### Crystals of space group P3m1 that contain carbon: formation energy and volume per atom

Table contents: formation energy and volume per atom of 10 crystals of space group P3m1 that contain carbon, from PBEsol calculations performed with GPAW.

```
crystal     formation energy (eV/atom)  volume per atom (Å³)
ZrHf2C2N                        -1.345                 12.16
HfNbCN                          -1.174                 11.23
TaMoCO                          -0.854                 10.71
Hf3Nb3C4                        -0.586                 13.95
TaSi4C5                         -0.076                 11.11
NbSi4Ge2C3                       0.099                 13.71
Si5Ge6C                          0.242                 19.87
Si2Ge5C                          0.345                 19.41
SiGe2C                           0.449                 16.28
WSnC2                            0.800                 14.21
```

The data show a general trend of formation energy rising with volume per atom. Compared with WSnC2, Si5Ge6C has a larger volume per atom (19.87 Å³ against 14.21 Å³), while its formation energy is lower (0.242 eV/atom against 0.800 eV/atom). A further deviation occurs for ZrHf2C2N and TaMoCO. With volume per atom values of 12.16 Å³ and 10.71 Å³, ZrHf2C2N has the larger volume per atom, yet its formation energy (-1.345 eV/atom) is lower than that of TaMoCO (-0.854 eV/atom). The formation energy of WSnC2, 0.800 eV/atom, is the maximum of the set. The minimum, -1.345 eV/atom, belongs to ZrHf2C2N. The formation energy averages -1.035 eV/atom over the 3 entries that contain hafnium and 0.144 eV/atom over all other entries.